My calculations with PBE in GPAW 26.7.0 gave the density and mean nearest-neighbour distance of the 9 crystals that contain germanium shown in the table. I added the mean atomic mass for comparison. It is taken from the formula and is not an output of the calculations.

<table>
<tr><th>crystal</th><th>density (g/cm³)</th><th>mean nearest-neighbour distance (Å)</th><th>mean atomic mass (u)</th></tr>
<tr><td>GeSnSe2 (Pm)</td><td>5.5</td><td>2.7193</td><td>87</td></tr>
<tr><td>SiGe4Pb3 (P3m1)</td><td>6.8</td><td>2.6357</td><td>118</td></tr>
<tr><td>ZrTiGe2O6 (I4mm)</td><td>4.5</td><td>1.9562</td><td>38</td></tr>
<tr><td>Cr3GeN (P-42_1m)</td><td>7.2</td><td>2.0458</td><td>49</td></tr>
<tr><td>MgGeN2 (Pna2_1)</td><td>4.3</td><td>1.9355</td><td>31</td></tr>
<tr><td>Zr4ZnGeC2 (P-6m2)</td><td>6.5</td><td>2.4637</td><td>66</td></tr>
<tr><td>Ag6GeSn (Pmm2)</td><td>9.3</td><td>2.9263</td><td>105</td></tr>
<tr><td>SiGe (Pm)</td><td>3.8</td><td>2.4061</td><td>50</td></tr>
<tr><td>TiTaGe2 (R-3m)</td><td>8.7</td><td>2.6009</td><td>94</td></tr>
</table>

Of all the crystals in the table, Ag6GeSn has the largest mean nearest-neighbour distance (2.9263 Å) and MgGeN2 the smallest (1.9355 Å). Crystals with a higher mean atomic mass mostly have a larger mean nearest-neighbour distance as well, though this is a tendency and not a strict rule. An example that breaks the pattern is SiGe4Pb3 compared with GeSnSe2. Its mean atomic mass (118 u) is higher than that of GeSnSe2 (87 u), and still its mean nearest-neighbour distance (2.6357 Å) is smaller than the 2.7193 Å of GeSnSe2. Compared with measured values, volumes from PBE are usually slightly too large, and the densities slightly too low as a result.